This memo collects calculated density of states near the Fermi level, defect formation energy and maximum shift of a host atom for 13 point defects in crystals that contain silver. The calculations were run with PBEsol in the unnamed code.

```
crystal	crystal structure	defect	DOS within 0.4 eV of the Fermi level (states/eV per atom)	defect formation energy (eV)	max. shift of a host atom (Å)
Ag5Pb2O6	P-31m	Pb-on-Ag antisite (3-fold site), cell of 26 atoms	0.17	-0.672	0.46
ThAgPO	P4/nmm	F interstitial, cell of 33 atoms	0.19	-0.964	0.25
AgAu3	C2/m	H interstitial, cell of 37 atoms	0.27	0.693	0.12
In2Ag3Au3	Pmm2	Ag-on-Au antisite (next to 6 Ag and 6 Au), cell of 32 atoms	0.29	-0.034	0.02
AgIrSi2	Pmn2_1	Si interstitial, cell of 33 atoms	0.29	1.257	1.25
Ag4SnBi	F-43m	H interstitial, cell of 25 atoms	0.31	0.402	0.25
ZnCuAgPt	Pmm2	Ag-on-Zn antisite, cell of 32 atoms	0.32	0.464	0.13
AgSnBi	R-3m	Ag interstitial, cell of 25 atoms	0.35	0.020	2.22
ScAgSn	P-62m	Sn vacancy (next to 6 Ag and 3 Sc), cell of 26 atoms	0.41	1.866	0.52
Ag3BiTe4	C2/m	Ag-on-Te antisite (next to 5 Ag and 1 Bi), cell of 24 atoms	0.43	1.105	0.21
Al7AgPt5Ru2	R3m	Pt vacancy (site 5 of 5), cell of 44 atoms	0.55	1.800	1.44
AgAu2Pt3	Amm2	Au vacancy (site 1 of 2), cell of 35 atoms	0.57	0.792	0.09
Ta2AgSb3	P-4m2	Sb vacancy (5-fold site), cell of 23 atoms	0.59	3.777	0.09
```

At the upper end of the density of states near the Fermi level values is the Sb vacancy in Ta2AgSb3, with 0.59 states/eV per atom. At the lower end is the Pb-on-Ag antisite in Ag5Pb2O6, with 0.17 states/eV per atom. The density of states near the Fermi level and the defect formation energy mostly move in the same direction. A crystal with a higher density of states near the Fermi level usually also has a higher defect formation energy. One exception: the Ag interstitial in AgSnBi has a higher density of states near the Fermi level than the Si interstitial in AgIrSi2 (0.35 states/eV per atom against 0.29 states/eV per atom), while the defect formation energy of the Ag interstitial in AgSnBi is lower (0.020 eV against 1.257 eV). The Au vacancy in AgAu2Pt3 and the Sn vacancy in ScAgSn likewise go against the tendency. With a density of states near the Fermi level of 0.57 states/eV per atom, the Au vacancy in AgAu2Pt3 is above the Sn vacancy in ScAgSn at 0.41 states/eV per atom. Even so, the defect formation energy of the Au vacancy in AgAu2Pt3 is lower: 0.792 eV against 1.866 eV. Averaged over the 3 crystals that contain platinum, the density of states near the Fermi level is 0.48 states/eV per atom, compared with 0.33 states/eV per atom for the rest. The defects are neutral, and their energies are given for atoms exchanged with the pure elements.